Table of work function, surface energy, density of states near the Fermi level and mean nearest-neighbour distance for 13 films with (10-10) faces that contain hafnium. The calculations were done in VASP with PBEsol.

\begin{tabular}{lrrrrrr}
\hline
crystal & crystal structure & film & work function (eV) & surface energy (J/m²) & DOS within 0.2 eV of the Fermi level (states/eV per atom) & mean nearest-neighbour distance (Å) \\
\hline
HfTi2N3(10-10) & P-3m1 & 10.6 Å & 4.094 & 2.88 & 0.449 & 2.0429 \\
HfTi2CN2(10-10) & P-3m1 & 10.7 Å & 4.031 & 3.21 & 0.374 & 2.0550 \\
HfTa2C3(10-10) & P-3m1 & 8.3 Å & 4.544 & 4.04 & 0.357 & 2.0823 \\
HfNb2CN2(10-10) & P-3m1 & 10.9 Å & 4.165 & 2.60 & 0.358 & 2.1008 \\
Hf3CN2(10-10) & P6\_322 & 9.4 Å & 3.821 & 3.36 & 0.517 & 2.1748 \\
ZrHf2C3(10-10) & P-3m1 & 8.5 Å & 3.921 & 4.22 & 0.632 & 2.1832 \\
HfN(10-10) & NiAs type & 10.8 Å & 3.810 & 2.47 & 0.373 & 2.2066 \\
HfNi2Sb(10-10) & P6\_3/mmc & 7.2 Å & 3.992 & 2.19 & 0.581 & 2.4212 \\
HfAlNi(10-10) & P-62m & 17.7 Å & 3.969 & 2.43 & 0.534 & 2.5214 \\
HfReSi(10-10) & P-62m & 6.0 Å & 4.247 & 3.05 & 0.622 & 2.5368 \\
ScHfSi(10-10) & P6\_3/mmc & 12.1 Å & 3.433 & 1.76 & 1.022 & 2.7488 \\
ScHf5(10-10) & P-62m & 9.5 Å & 3.288 & 2.15 & 0.944 & 3.0073 \\
Hf(10-10) & hcp & 11.0 Å & 3.981 & 2.06 & 1.258 & 3.0520 \\
\hline
\end{tabular}

Surface energy and mean nearest-neighbour distance tend to move in opposite directions here: where the surface energy is higher, the mean nearest-neighbour distance is mostly smaller. Not every pair follows it. For ZrHf2C3(10-10) the surface energy is 4.22 J/m² and for HfTi2N3(10-10) it is 2.88 J/m², but the mean nearest-neighbour distance of ZrHf2C3(10-10) (2.1832 Å) is larger than that of HfTi2N3(10-10) (2.0429 Å). Likewise for HfReSi(10-10) and HfN(10-10): with 3.05 J/m² against 2.47 J/m², HfReSi(10-10) has the higher surface energy, yet HfReSi(10-10) is the one whose mean nearest-neighbour distance is larger (2.5368 Å vs. 2.2066 Å).